Calculated volume per atom and density of crystals that contain nitrogen

This table holds calculated volume per atom and density for 9 crystals that contain nitrogen. The calculations used MACE-MPA-0 and were run in MACE 0.3.16. The atomic mass column is taken from the formula. It was not calculated.

```
crystal,mean atomic mass (u),volume per atom (Å³),density (g/cm³)
Ti3N2O3 (Cmc2_1),27.5,11.9,3.84
Al3Ga2N5 (R-3m),29.0,8.9,5.44
Hf2N (Pnnm),123.7,15.4,13.31
Hf2N2O (C2/m),80.2,12.0,11.14
Al2Ga2As3N (Cm),54.0,19.7,4.54
Si3Ge3N8 (Imm2),29.6,9.2,5.32
Sc3GaIn2N6 (C2/m),43.2,11.8,6.10
Ti2CN (Cmmm),30.4,9.8,5.14
ScAl2InN4 (R-3m),33.7,10.4,5.39
```

Crystals with a larger volume per atom mostly have a higher mean atomic mass as well. An exception: Ti3N2O3 has a larger volume per atom than Ti2CN (11.9 Å³ against 9.8 Å³), yet its mean atomic mass of 27.5 u is lower than the 30.4 u of Ti2CN. With 11.9 Å³ and 12.0 Å³, the volumes per atom of Ti3N2O3 and Hf2N2O nearly match. Their mean atomic masses, 27.5 u and 80.2 u, do not.